# Table of net spin moment per atom outside the frozen 4f shells, formation energy and volume per atom for crystals of space group R-3m

Using VASP with PBE, net spin moment per atom outside the frozen 4f shells, formation energy and volume per atom were calculated for 9 crystals of space group R-3m. The table gives the results. Mean atomic masses come from the formulas, not from the calculations.

| crystal | net moment per atom, without frozen 4f (μB) | formation energy (eV/atom) | volume per atom (Å³) | mean atomic mass (u) |
|---|---|---|---|---|
| Tb5Co2C6 | 0.0 | 0.41 | 16.06 | 76 |
| Nd2Cr17C3 | 0.0 | 0.07 | 12.84 | 55 |
| Er2V17B3 | 0.0 | 0.03 | 14.53 | 56 |
| Dy2Fe11Co6C3 | 1.3 | -0.09 | 11.94 | 60 |
| Sm2Mn2Ni15 | 0.7 | -0.20 | 12.92 | 68 |
| DyMn12B6 | 0.6 | -0.27 | 10.30 | 47 |
| ErFe6Co6B6 | 0.5 | -0.29 | 9.93 | 48 |
| Er2Ti2Ni15 | 0.1 | -0.32 | 12.82 | 69 |
| TbNi12B6 | 0.0 | -0.39 | 10.05 | 49 |

- In general, formation energy and volume per atom go up together here, with a few departures.
- DyMn12B6 and Er2Ti2Ni15 go against this: DyMn12B6 has the higher formation energy (-0.27 eV/atom against -0.32 eV/atom), yet its volume per atom is smaller, 10.30 Å³ against 12.82 Å³.
- Between ErFe6Co6B6 (9.93 Å³) and Tb5Co2C6 (16.06 Å³) lies the whole spread of volume per atom in this table.